Fermi velocity and density of states near the Fermi level for a set of crystals of two elements

Please find below the Fermi velocity and density of states near the Fermi level of 12 crystals of two elements, which I calculated with LDA in FLEUR MaX-R8.1. The structures were not relaxed in these calculations but had been relaxed with rev-vdW-DF2 before. Unlike the other columns, the mean atomic mass is taken from the formula rather than from the calculations.

| crystal | structure | mean Fermi velocity (×10⁵ m/s) | mean atomic mass (u) | DOS within 0.2 eV of the Fermi level (states/eV per atom) |
|---|---|---|---|---|
| CuBr2 | CdI2 type | 1.5 | 74.45 | 1.91 |
| FeI2 | P-3m1 | 0.9 | 103.21 | 1.30 |
| FeSe | zinc blende | 3.4 | 67.41 | 1.19 |
| CuO | wurtzite | 2.2 | 39.77 | 1.15 |
| GaTe | zinc blende | 4.1 | 98.66 | 0.88 |
| CoN2 | CdI2 type | 3.2 | 28.98 | 0.86 |
| GaSb | rock salt | 11.5 | 95.74 | 0.59 |
| CuO | P4/nmm | 4.8 | 39.77 | 0.49 |
| PdSe2 | CdI2 type | 5.7 | 88.12 | 0.42 |
| SiC | WC type | 10.6 | 20.05 | 0.30 |
| BN | WC type | 8.6 | 12.41 | 0.22 |
| AlP | P-6m2 | 4.2 | 28.98 | 0.18 |

Crystals with a higher Fermi velocity tend, on the whole, to have a lower density of states near the Fermi level. For GaSb and AlP the tendency is reversed. The Fermi velocity is 11.5 ×10⁵ m/s for GaSb and 4.2 ×10⁵ m/s for AlP, while the density of states near the Fermi level is 0.59 states/eV per atom and 0.18 states/eV per atom, so that the density of states near the Fermi level of GaSb is higher despite its higher Fermi velocity. Of the crystals in the table, GaSb has the highest Fermi velocity, at 11.5 ×10⁵ m/s, and FeI2 has the lowest Fermi velocity, at 0.9 ×10⁵ m/s.